The table lists longitudinal speed of sound, linear thermal expansion coefficient at 300 K, heat capacity at 300 K and Grüneisen parameter for 9 crystals of space group Cmmm, calculated at the r2SCAN level with VASP 6.6.1.

```
crystal,longitudinal speed of sound (km/s),linear thermal expansion at 300 K (×10⁻⁶/K),isobaric heat capacity at 300 K (J/(K·mol of atoms)),Grüneisen parameter at 300 K
Si3GeO8,10.8,4.2,15,1.235
TiSi3O8,11.2,4.4,15,1.246
TaMo,5.0,5.6,24,1.648
NbMo,5.8,5.8,24,1.653
VMo,6.3,6.0,23,1.572
AlMo,6.8,7.6,23,1.742
Al3Ni5,6.6,10.3,23,1.758
Al3Pt5,4.7,10.6,24,2.671
Al3Pd5,5.5,11.8,24,2.323
```

TiSi3O8 has the highest longitudinal speed of sound in the table (11.2 km/s), and Al3Pt5 has the lowest longitudinal speed of sound (4.7 km/s). A higher heat capacity at 300 K generally goes with a lower longitudinal speed of sound across these crystals. In VMo 6.3 km/s, NbMo 5.8 km/s, TaMo 5.0 km/s, one element moves down its group and the longitudinal speed of sound falls throughout.